**Comparing crystals of space group Pmmn by minimum optical phonon frequency, formation energy and maximum zone-centre phonon frequency without LO shift**

Each row of the table is one of 9 crystals of space group Pmmn, with its minimum optical phonon frequency, formation energy and maximum zone-centre phonon frequency without LO shift as obtained from SevenNet-l3i5 calculations in SevenNet 0.13.0.

```
crystal    min. optical phonon at Γ (cm⁻¹)  formation energy (eV/atom)  max. phonon at Γ, no LO shift (cm⁻¹)
KTa3O8                               46.92                       -2.77                                973.48
TaNbP2                              -42.90                       -0.69                                385.40
HfNbC2                               82.51                       -0.80                                649.98
Pb2SeS                              -26.00                       -0.55                                170.54
BaSrCuO3                             53.82                       -2.01                                534.63
Ta3AgO8                              40.77                       -2.47                                962.21
Mg2Hg2OF6                           -68.22                       -2.29                                518.79
Mg2Zn2OF6                           -62.36                       -2.74                                581.36
RhRu3                                65.20                        0.00                                230.18
```

Of the crystals in the table, RhRu3 has the highest formation energy, at 0.00 eV/atom, and KTa3O8 has the lowest, at -2.77 eV/atom. As a general tendency, the formation energy and the maximum zone-centre phonon frequency without LO shift move in opposite directions: crystals whose formation energy is higher usually have a lower maximum zone-centre phonon frequency without LO shift.

This does not hold for HfNbC2 and Mg2Hg2OF6. Although HfNbC2 has the higher formation energy of the two (-0.80 eV/atom against -2.29 eV/atom), its maximum zone-centre phonon frequency without LO shift is higher, at 649.98 cm⁻¹ against 518.79 cm⁻¹. If only the 5 crystals that contain oxygen are considered, the mean formation energy is -2.46 eV/atom. The remaining crystals give a mean of -0.51 eV/atom. For KTa3O8 the formation energy is -2.77 eV/atom, and for Mg2Zn2OF6 it is -2.74 eV/atom, which is almost the same. The maximum zone-centre phonon frequency without LO shift, on the other hand, is 973.48 cm⁻¹ for KTa3O8 and 581.36 cm⁻¹ for Mg2Zn2OF6.

Negative entries in the phonon frequency table represent imaginary frequencies. Where such a value appears, the structure is not stable in the form given.